### Table of Debye temperature and electronic permittivity for crystals that contain oxygen

What follows is a table of Debye temperature and electronic permittivity for 17 crystals that contain oxygen, computed with the unnamed code at the PBEsol level.

| crystal | structure | elastic Debye temperature (K) | electronic relative permittivity |
|---|---|---|---|
| Si2GeSnO8 | P1 | 324.94 | 2.7 |
| BeSeO4 | I-4 | 397.63 | 2.8 |
| Mg4SiGeO8 | F-43m | 805.45 | 3.3 |
| Y2Si2O7 | C2/m | 544.59 | 3.3 |
| ScAl3O6 | R-3 | 856.80 | 3.6 |
| Na3Y2ScO6 | C2/m | 535.60 | 3.7 |
| SrCaO2 | P4/mmm | 523.65 | 3.9 |
| NaLi3PbO4 | P-1 | 399.58 | 4.2 |
| Mg2Zr3TiO10 | Cm | 537.10 | 4.3 |
| Y2O3 | P-3m1 | 425.88 | 4.5 |
| MgZrTiO5 | Cmc2_1 | 573.87 | 4.5 |
| Y3InO6 | Pc | 460.69 | 4.5 |
| Ba2Cu2O3 | C2/m | 226.79 | 4.6 |
| NbAsO4 | P-1 | 389.84 | 5.5 |
| Ti3GeN4O2 | P1 | 412.96 | 5.5 |
| TaNbV2O10 | Pm | 441.86 | 5.7 |
| Al2GaAg3O6 | C2/m | 443.59 | 6.1 |

In this table, the electronic permittivity and the Debye temperature show no clear relation to each other.